### Maximum shift of a host atom and outward shift of the neighbours across a set of scandium vacancies

Here we look at 9 scandium vacancies. For each one, the maximum shift of a host atom and outward shift of the neighbours were computed with PBEsol, using the unnamed code, and the results are collected in the table.

| crystal | crystal structure | defect | max. shift of a host atom (Å) | mean outward shift of neighbours (Å) |
|---|---|---|---|---|
| ScFeO3 | R32 | Sc vacancy, cell of 39 atoms | 0.35 | 0.182 |
| ScPdSb | half-Heusler | Sc vacancy, cell of 23 atoms | 0.04 | 0.040 |
| ScAs | rock salt | Sc vacancy, cell of 31 atoms | 0.03 | −0.021 |
| ScN | rock salt | Sc vacancy, cell of 31 atoms | 0.13 | 0.125 |
| YScInN3 | P3m1 | Sc vacancy (site 2 of 2), cell of 35 atoms | 0.19 | 0.179 |
| ScAsSe | I4/mmm | Sc vacancy, cell of 29 atoms | 0.09 | −0.001 |
| Sc3AuRu2 | P4/mmm | Sc vacancy (13-fold site), cell of 23 atoms | 0.14 | −0.044 |
| Sc5N4 | R-3m | Sc vacancy (site 3 of 3), cell of 35 atoms | 0.14 | 0.130 |
| Sc6In2O | Fm-3m | Sc vacancy, cell of 35 atoms | 0.11 | 0.064 |

The largest outward shift of the neighbours belongs to the Sc vacancy in ScFeO3 (0.182 Å), the smallest to the Sc vacancy in Sc3AuRu2 (−0.044 Å). In this table, outward shift of the neighbours and maximum shift of a host atom tend to move in the same direction, with a larger outward shift of the neighbours in most cases pairing with a larger maximum shift of a host atom. The Sc vacancy in ScPdSb and the Sc vacancy in Sc3AuRu2 run against this tendency. The Sc vacancy in ScPdSb has the larger outward shift of the neighbours of the two (0.040 Å and −0.044 Å), while its maximum shift of a host atom is smaller (0.04 Å and 0.14 Å). Splitting the table helps here. Crystals that contain nitrogen, 3 in all, average 0.145 Å in outward shift of the neighbours, and the rest average 0.037 Å.